Using UPET and PET-MAD-S 1.6, I worked out the density and mean nearest-neighbour distance of 13 crystals of three elements. The results are gathered in the table. The mean atomic mass is not a result of the calculations. I read it off the formula.

| crystal | density (g/cm³) | mean atomic mass (u) | mean nearest-neighbour distance (Å) |
|---|---|---|---|
| Al5GaP6 (Cm) | 2.6 | 33 | 2.3684 |
| Al6As5P (Cm) | 3.5 | 47 | 2.4320 |
| MgGeO3 (R-3c) | 4.4 | 29 | 1.7858 |
| Ga3In4P7 (R3m) | 4.5 | 63 | 2.4350 |
| Sc3SnC (Pm-3m) | 4.8 | 53 | 2.4478 |
| LaClO (P4/nmm) | 5.4 | 63 | 2.6526 |
| Ga3In2As5 (I-4m2) | 5.4 | 81 | 2.5062 |
| TaSi3C4 (P3m1) | 5.8 | 39 | 1.9169 |
| La2Ti2O7 (Cmc2_1) | 5.8 | 44 | 1.9755 |
| SnPb3Te4 (C2/m) | 7.5 | 156 | 3.2335 |
| CuAgSn2 (Pmm2) | 8.0 | 102 | 2.7663 |
| TaAsP (Cm) | 9.4 | 96 | 2.5173 |
| V2W5N7 (Amm2) | 13.6 | 80 | 2.1414 |

Crystals with a higher density mostly turn out to have a higher mean atomic mass as well. The tendency does not hold for TaSi3C4 compared with Ga3In4P7. Although the density of TaSi3C4 is higher (5.8 g/cm³ against 4.5 g/cm³), its mean atomic mass, 39 u, is lower than the 63 u of Ga3In4P7. The lower density of Ga3In4P7 compared with TaSi3C4 comes down to volume alone. Its atoms are heavier, but they also take up more room, 23.348 Å³ per atom against 11.290 Å³. Dividing mean atomic mass by volume per atom gives the density, and the larger volume tips the balance. Averaging the density gives 4.2 g/cm³ for the 3 crystals that contain gallium and 6.8 g/cm³ for all the others. The highest density in the table belongs to V2W5N7, at 13.6 g/cm³, and the lowest to Al5GaP6, at 2.6 g/cm³.